Calculated volume per atom, density and formation energy for crystals that contain tungsten

Below are 15 crystals that contain tungsten. For each, the table gives volume per atom, density and formation energy, calculated with PBEsol in VASP 6.6.1.

\begin{tabular}{lrrr}
\hline
crystal & volume per atom (Å³) & density (g/cm³) & formation energy (eV/atom) \\
\hline
AlIn5WO12 (P1) & 11.875 & 7.2 & -1.940 \\
HfW3O8 (C2/m) & 11.403 & 10.4 & -2.265 \\
CrWMo2B16 (P-1) & 8.158 & 6.1 & -0.216 \\
TiWN (Pmn2\_1) & 11.844 & 11.5 & -0.980 \\
HfTi2WO8 (Pmmm) & 11.173 & 7.3 & -2.883 \\
WSnO4 (I4\_1md) & 12.406 & 8.2 & -1.768 \\
W2MoN3 (Imm2) & 10.047 & 13.9 & -0.390 \\
Zr2Cr2ReW (C2/m) & 16.139 & 11.3 & -0.171 \\
TiNb2WO8 (Pmmm) & 11.233 & 6.7 & -2.566 \\
Ba2CeWS6 (P4/mmm) & 24.878 & 5.3 & -1.388 \\
TiTaW2 (F-43m) & 16.055 & 15.4 & -0.045 \\
AlW2C (R-3m) & 13.088 & 12.9 & 0.017 \\
TaW (P4/nmm) & 16.576 & 18.3 & -0.080 \\
CrW2O9 (P4/mmm) & 13.159 & 5.9 & -1.859 \\
VW3 (Cmmm) & 15.063 & 16.6 & -0.054 \\
\hline
\end{tabular}

Compare the two ends. AlW2C shows the highest formation energy, 0.017 eV/atom. HfTi2WO8 shows the lowest formation energy, -2.883 eV/atom. As a rule, a higher formation energy goes with a higher density. Some crystals may not follow it. Take CrWMo2B16 and HfW3O8. CrWMo2B16 has the higher formation energy, -0.216 eV/atom against -2.265 eV/atom. But its density is lower, 6.1 g/cm³ against 10.4 g/cm³. Split the table in two. The 6 crystals that contain oxygen average -2.213 eV/atom in formation energy, the others -0.367 eV/atom.